Here you will find 17 crystals of two elements, each with its elastic constant C44 and shear modulus as calculated in the unnamed code at the PBEsol level.

```
crystal    structure  C44 (GPa)  shear modulus (GPa)
InAu       NiAs type         37                 11.8
InSb     zinc blende         27                 20.8
PtAs       NiAs type         13                 26.6
PbSe       rock salt         18                 30.3
PtBi       NiAs type         34                 34.2
PtSb       NiAs type         28                 35.0
ZnO         wurtzite         36                 40.3
TaAs       rock salt         11                 47.3
AlP        NiAs type         45                 49.8
Sc3O          P6_322         54                 52.3
Ta3Nb          Fm-3m         63                 62.7
ZrO2        P4_2/nmc         32                 74.6
TaNi          P4/nmm        111                 87.0
NbMo       CsCl type         67                 88.0
TaRh          P4/mmm        123                 95.1
IrO2          rutile        112                104.8
IrRu           P-3m1        122                174.6
```

TaRh has the highest elastic constant C44 in the table, at 123 GPa, and TaAs the lowest, at 11 GPa. A higher elastic constant C44 tends to come with a higher shear modulus in this table. InAu does not fit this tendency. Its elastic constant C44 is higher than that of TaAs (37 GPa against 11 GPa), yet its shear modulus is lower (11.8 GPa against 47.3 GPa). Although the elastic constant C44 is almost the same for TaRh and IrRu, at 123 GPa and 122 GPa, the shear modulus differs clearly: 95.1 GPa against 174.6 GPa. In the series PtAs 13 GPa, PtSb 28 GPa, PtBi 34 GPa, only one element changes, moving down its group, and the elastic constant C44 goes up at every step.